## Calculated densities of states near the Fermi level of crystals of space group P6_3/mmc

The 6 crystals of space group P6_3/mmc in the table are listed with their densities of states near the Fermi level. These were obtained from calculations with PBEsol+SOC in VASP. The structures used here are those relaxed with r2SCAN. Unlike the other columns, the mean atomic mass is fixed by the chemical formula.

```
crystal	mean atomic mass (u)	DOS within 0.2 eV of the Fermi level (states/eV per atom)
Ti2Sn	71	0.6
Fe3Ge	60	0.7
Mo3Ge	90	0.7
Cr3Ge	57	1.0
Os3Ge	161	1.1
Ti2In	70	1.4
```

- Between the mean atomic mass and the density of states near the Fermi level there is no clear relation in this data.
- The mean atomic mass is almost equal for Ti2Sn and Ti2In, at 71 u and 70 u. Their density of states near the Fermi level differs clearly: 0.6 states/eV per atom against 1.4 states/eV per atom.
- In the table, Ti2In has the highest density of states near the Fermi level, at 1.4 states/eV per atom, and Ti2Sn has the lowest density of states near the Fermi level, at 0.6 states/eV per atom.